Calculated change in volume per atom and gap between filled and empty levels of iron-doped crystals

Listed here are change in volume per atom and gap between filled and empty levels for 6 iron-doped crystals. They were obtained from calculations with Quantum ESPRESSO at the PBE level.

| crystal | crystal structure | defect | change in volume (%) | gap between filled and empty levels (eV) |
|---|---|---|---|---|
| GaInN2 | Cm | Fe-doped, cell of 36 atoms | 0.1 | 0.00 |
| LaCrO3 | R-3c | Fe-doped, cell of 30 atoms | 0.6 | 0.61 |
| BaTiO3 | R3m | Fe-doped, cell of 35 atoms | −0.3 | 0.00 |
| SrTiO3 | cubic perovskite | Fe-doped, cell of 40 atoms | −0.6 | 0.00 |
| SnO2 | Pa-3 | Fe-doped, cell of 24 atoms | −3.2 | 0.07 |
| BaZrO3 | cubic perovskite | Fe-doped, cell of 40 atoms | −2.0 | 0.00 |

At the upper end of the change in volume per atom range is Fe-doped LaCrO3 with 0.6 %. At the lower end is Fe-doped SnO2 with −3.2 %. The gap between filled and empty levels and the change in volume per atom show no consistent trend with respect to each other here.